We calculated the density and volume per atom of 9 elemental crystals with PBE+D4, using VASP, and the results are collected in the table.

\begin{tabular}{lrrr}
\hline
crystal & structure & density (g/cm³) & volume per atom (Å³) \\
\hline
C & diamond & 3.54 & 5.63 \\
Cu & I4/mmm & 9.18 & 11.49 \\
Ir & hcp & 22.43 & 14.23 \\
Pt & fcc & 21.31 & 15.20 \\
Ga & P2\_1/m & 6.47 & 17.88 \\
Hf & hcp & 13.37 & 22.17 \\
Se & P3\_121 & 5.36 & 24.45 \\
Sn & I4\_1/amd & 7.25 & 27.17 \\
Te & P3\_121 & 6.61 & 32.07 \\
\hline
\end{tabular}

The density and the volume per atom do not appear to be connected in any evident way here. To obtain the density, we divide the mean atomic mass by the volume per atom. If the mass is in u and the volume in Å³, a factor of 1.6605 converts the result to g/cm³. The density spans from 3.54 g/cm³ for C up to 22.43 g/cm³ for Ir.